Table: maximum atomic spin moments for crystals that contain iron

This table holds calculated maximum atomic spin moments of 11 crystals that contain iron. Method: r2SCAN, program: VASP 6.6.1. The structures used here were not relaxed with the same method. They had been relaxed with PBE first. The mean atomic mass is listed for reference. It was not computed. It is fixed by the formula.

| crystal | structure | mean atomic mass (u) | max. spin moment of an atom (μB) |
|---|---|---|---|
| FePO4 | Cmcm | 25 | 4.18 |
| LuAl2FeO6 | R32 | 38 | 4.08 |
| FeRuSb2O6 | C2/m | 50 | 3.88 |
| LuFe2O4 | C2/m | 50 | 3.79 |
| HfFe2O4 | spinel | 51 | 3.65 |
| FeCo3 | Cu3Au type | 58 | 2.88 |
| FeCo2Ge | Heusler | 62 | 3.11 |
| Fe3Pd | C2/m | 68 | 2.92 |
| MnFe4Ni3Pt2 | P4mm | 84 | 3.77 |
| Fe2PdIr | P4/mmm | 103 | 3.26 |
| Fe3Pt2 | Immm | 112 | 3.21 |

For FePO4 the maximum atomic spin moment is 4.18 μB. No crystal in the table goes above that. For FeCo3 it is 2.88 μB, and none goes below. A rough rule holds in this set. A larger maximum atomic spin moment tends to come with a lower mean atomic mass. Treat it as a tendency only. Not every pair follows the trend. For Fe2PdIr the maximum atomic spin moment is 3.26 μB and the mean atomic mass is 103 u. For FeCo3 they are 2.88 μB and 58 u. So Fe2PdIr has the larger maximum atomic spin moment, but its mean atomic mass is higher. Now group the crystals. Take the 5 that contain oxygen. Their maximum atomic spin moment averages 3.92 μB. For the rest, the average is 3.19 μB.